Listed here are longitudinal speed of sound, volume per atom, density and shear modulus for 16 crystals that contain indium. The values were obtained from calculations with PET-OMat-S in UPET 0.3.1.

| crystal | structure | longitudinal speed of sound (km/s) | volume per atom (Å³) | density (g/cm³) | shear modulus (GPa) |
|---|---|---|---|---|---|
| Al2GaInSb4 | Cm | 4.01 | 31.640 | 4.8 | 24.36 |
| In2CdSnAs4 | I-42m | 3.79 | 29.638 | 5.3 | 22.73 |
| AlIn3Ag4Se8 | C2 | 3.49 | 28.024 | 5.3 | 14.55 |
| In5As4N | I-4m2 | 4.06 | 26.354 | 5.6 | 27.23 |
| Al2InAs3 | P3m1 | 4.93 | 25.448 | 4.3 | 33.43 |
| InCuSe2 | Ima2 | 3.77 | 25.340 | 5.5 | 20.14 |
| Al3Ga2In3As6P2 | Pm | 4.88 | 24.957 | 4.5 | 34.40 |
| AlGaIn2As2P2 | Pmm2 | 4.87 | 24.943 | 4.5 | 33.88 |
| Al3Ga2In3As2P6 | P1 | 5.43 | 23.497 | 4.0 | 37.70 |
| InFe2Pb | Imm2 | 3.54 | 18.908 | 9.5 | 35.34 |
| Ga4In2As3N3 | Cm | 4.88 | 18.587 | 5.8 | 41.32 |
| InPd4Bi | P-6m2 | 3.51 | 18.067 | 11.5 | 18.26 |
| Li2InNi | F-43m | 4.16 | 14.811 | 5.3 | 25.49 |
| Sc5InN6 | R32 | 7.67 | 13.853 | 4.2 | 70.80 |
| LuGaIn2O6 | P-6m2 | 5.60 | 13.194 | 7.2 | 55.77 |
| ScInN2 | Amm2 | 7.13 | 12.308 | 6.3 | 108.13 |

ScInN2 shows the highest shear modulus of the table and AlIn3Ag4Se8 the lowest. Where the shear modulus is higher, the longitudinal speed of sound is usually higher too. Not all crystals follow this pattern. For InFe2Pb, the shear modulus is 35.34 GPa and thus higher than the 25.49 GPa of Li2InNi, while the longitudinal speed of sound of InFe2Pb (3.54 km/s) is lower than that of Li2InNi (4.16 km/s). The 4 crystals that contain nitrogen have a mean shear modulus of 61.87 GPa, against 29.67 GPa for the remaining crystals.